### Table of density and mean nearest-neighbour distance for crystals of space group Pnma

For 9 crystals of space group Pnma, the table gives the density and mean nearest-neighbour distance as we calculate them with PBEsol, using GPAW 26.7.0. Unlike the other columns, the mean atomic mass follows directly from the formula.

```
crystal  density (g/cm³)  mean atomic mass (u)  mean nearest-neighbour distance (Å)
Ni3C                 8.7                    47                               1.9196
ZnIn2O4              6.7                    51                               1.9983
GeS                  4.4                    52                               2.4437
Ca3Au                4.2                    79                               2.9886
TiPtSi              10.3                    90                               2.4662
ZrPtSi              10.8                   105                               2.5637
Sr2Pb                5.6                   127                               3.3755
HfPtSi              14.0                   134                               2.5528
HfSn                11.3                   149                               2.8493
```

The mean nearest-neighbour distance is largest for Sr2Pb, at 3.3755 Å, and smallest for Ni3C, at 1.9196 Å. The mean atomic mass tends to rise with the mean nearest-neighbour distance: where the mean nearest-neighbour distance is larger, the mean atomic mass is mostly higher too. Ca3Au and HfPtSi go against this tendency. The mean nearest-neighbour distance of Ca3Au is larger (2.9886 Å against 2.5528 Å), yet its mean atomic mass is lower (79 u against 134 u). The tendency fails for Sr2Pb and HfSn too. Here Sr2Pb reaches the larger mean nearest-neighbour distance (3.3755 Å against 2.8493 Å), and yet the mean atomic mass of Sr2Pb is lower than that of HfSn, at 127 u compared with 149 u. Going down the group in the series TiPtSi 2.4662 Å, ZrPtSi 2.5637 Å, HfPtSi 2.5528 Å, the mean nearest-neighbour distance changes direction along the way.